The table lists elastic constant C11 and bulk modulus for 7 crystals that contain zirconium, calculated with PBEsol in GPAW.

\begin{tabular}{lrrr}
\hline
crystal & structure & C11 (GPa) & bulk modulus (GPa) \\
\hline
RbZrFeAs2 & I-4m2 & 72.2 & 33 \\
ZrHg3 & Cu3Au type & 124.7 & 102 \\
ZrV & CsCl type & 140.3 & 105 \\
Ba2ZrO4 & I4/mmm & 232.2 & 118 \\
Zr3Ti3SiGe2 & P-62m & 259.7 & 144 \\
Zr3VC4 & Pm-3m & 517.2 & 245 \\
Zr3TaC4 & Pm-3m & 561.6 & 263 \\
\hline
\end{tabular}

The order by elastic constant C11 matches the order by bulk modulus exactly. The elastic constant C11 ranges from 72.2 GPa for RbZrFeAs2 to 561.6 GPa for Zr3TaC4.